## Comparing defect formation energy, outward shift of the neighbours and maximum shift of a host atom in point defects in crystals that contain carbon

Let me start with what is in the table: 8 point defects in crystals that contain carbon and their defect formation energy, outward shift of the neighbours and maximum shift of a host atom, each value from a UPET calculation with PET-OMat-S.

| crystal | crystal structure | defect | defect formation energy (eV) | mean outward shift of neighbours (Å) | max. shift of a host atom (Å) |
|---|---|---|---|---|---|
| Nb3CN2 | P-6m2 | N vacancy, cell of 23 atoms | 3.9 | 0.02 | 0.022 |
| HfTa4C5 | C2/m | Hf-on-Ta antisite (site 1 of 2), cell of 30 atoms | -0.9 | 0.03 | 0.035 |
| HfTi2CN2 | P3m1 | Ti vacancy (next to 3 C and 3 N), cell of 23 atoms | 5.3 | 0.08 | 0.100 |
| SiC4 | R3m | C vacancy (site 7 of 8), cell of 39 atoms | 1.5 | 0.11 | 0.113 |
| ZrHfAl4C5 | R3m | Al vacancy (site 3 of 4), cell of 32 atoms | 5.9 | 0.06 | 0.132 |
| Si4GeC5 | Cm | Ge-on-C antisite (site 5 of 5), cell of 30 atoms | 3.9 | 0.27 | 0.283 |
| NbSi3C4 | R3m | Nb-on-Si antisite (site 1 of 3), cell of 32 atoms | 1.6 | 0.15 | 0.331 |
| Si2GeC | P6_3mc | Si-on-C antisite, cell of 32 atoms | -0.1 | 0.25 | 0.363 |

- Of all the crystals here, the Si-on-C antisite in Si2GeC gives the largest maximum shift of a host atom, 0.363 Å, and the N vacancy in Nb3CN2 the smallest maximum shift of a host atom, 0.022 Å.
- Most of the time, the crystal with the larger maximum shift of a host atom is also the one with the larger outward shift of the neighbours.
- Take the Al vacancy in ZrHfAl4C5 and the Ti vacancy in HfTi2CN2, though. The maximum shift of a host atom of the Al vacancy in ZrHfAl4C5 is larger, 0.132 Å to 0.100 Å, but its outward shift of the neighbours, at 0.06 Å, is smaller than the 0.08 Å of the Ti vacancy in HfTi2CN2.
- The 4 crystals that contain silicon have a mean maximum shift of a host atom of 0.273 Å, and the rest a mean of 0.072 Å.

We take neutral defects, and the energies refer to atoms exchanged with the pure elements.